Table of minimum optical phonon frequency, density, elastic constant C11 and volume per atom for crystals of space group R3 that contain germanium

In this exercise we look at 8 crystals of space group R3 that contain germanium. Their minimum optical phonon frequency, density, elastic constant C11 and volume per atom were calculated with MACE-MPA-0, using MACE, and are listed in the table.

```
crystal     min. optical phonon at Γ (cm⁻¹)  density (g/cm³)  C11 (GPa)  volume per atom (Å³)
Co4SiGe3                                139             8.36      309.1                  12.0
Co3PdSi3Ge                              112             7.65      300.4                  11.9
Zn2GePbO6                               100             7.39      279.4                  11.4
TiCd2GeO6                               101             6.08      264.4                  12.1
Mn3MoGe4                                102             8.06      194.0                  14.2
Pd4Si3Ge                                 69             8.30      163.1                  14.6
Pt4SiGe3                                 37            13.27      137.9                  16.1
Mg2TiGeSe6                               33             4.59       73.0                  23.3
```

A larger volume per atom mostly goes with a lower elastic constant C11 in this table. Compare Co4SiGe3 with Zn2GePbO6. The volume per atom of Co4SiGe3 is larger (12.0 Å³ against 11.4 Å³), while its elastic constant C11 is higher (309.1 GPa against 279.4 GPa). The elastic constant C11 ranges from 73.0 GPa for Mg2TiGeSe6 to 309.1 GPa for Co4SiGe3.

Keep in mind that some of these crystals exist only on paper. Whether each of them can be made is not something these calculations tell us.